# Density of states near the Fermi level and net spin moment per atom of single layers

The table lists the density of states near the Fermi level and net spin moment per atom of 9 single layers, calculated with rVV10 in VASP.

```
crystal    DOS within 0.2 eV of the Fermi level (states/eV per atom)  net moment per atom (μB)
Mn2SbPSe6                                                       0.34                       0.8
MnPSe3                                                          0.25                       1.0
MgTiSnTe4                                                       0.53                       0.1
TiVP2Te6                                                        0.63                       0.3
CrTe2                                                           0.62                       0.8
MnFePBr                                                         0.74                       1.0
FeClO                                                           0.97                       1.3
CoPd5I2                                                         1.19                       0.5
VNi3Te8                                                         0.63                       0.1
```

Similar density of states near the Fermi level, different net spin moment per atom: CrTe2 has 0.62 states/eV per atom and 0.8 μB, VNi3Te8 has 0.63 states/eV per atom and 0.1 μB. In this table, density of states near the Fermi level and net spin moment per atom show no clear relation. Of the crystals, 4 contain tellurium. Their mean net spin moment per atom is 0.3 μB, against 0.9 μB for the others.